In the following table you will find 11 crystals of four elements together with their band gap and maximum atomic spin moment. All of these numbers were calculated with r2SCAN0 in VASP. The geometries were fixed in advance by a relaxation with PBEsol, and these calculations used them as they were.

| crystal | band gap (eV) | max. spin moment of an atom (μB) |
|---|---|---|
| LaAlFe2O6 (R3) | 4.9 | 4.185 |
| LiMnPO4 (P-42c) | 5.6 | 4.582 |
| Ti2ZnNiO6 (R3) | 5.5 | 1.754 |
| ScAlFe2O6 (R3) | 5.1 | 4.218 |
| SrTi2B2O7 (R32) | 1.7 | 0.956 |
| AlFe2BiO6 (R3) | 3.9 | 4.207 |
| MgCr4CdSe8 (F-43m) | 2.2 | 3.238 |
| MnZnCd2Te4 (Cm) | 2.7 | 4.529 |
| LiMnPO4 (I-4) | 6.0 | 4.589 |
| Cr2CuAgO4 (C2/m) | 4.1 | 2.914 |
| LiMnPO4 (P-42_1m) | 5.9 | 4.597 |

The largest maximum atomic spin moment in the table belongs to LiMnPO4 (P-42_1m), at 4.597 μB, and the smallest to SrTi2B2O7, at 0.956 μB. As a tendency, the band gap and the maximum atomic spin moment rise together in this table.

The tendency does not hold for Ti2ZnNiO6 and MnZnCd2Te4. The band gap of Ti2ZnNiO6 is 5.5 eV and that of MnZnCd2Te4 is 2.7 eV, but the maximum atomic spin moment of Ti2ZnNiO6, 1.754 μB, is smaller than the 4.529 μB of MnZnCd2Te4. Compare LiMnPO4 (P-42c) with Ti2ZnNiO6. With 5.6 eV and 5.5 eV, the two are almost alike in band gap, yet the maximum atomic spin moment is 4.582 μB for LiMnPO4 (P-42c) and 1.754 μB for Ti2ZnNiO6.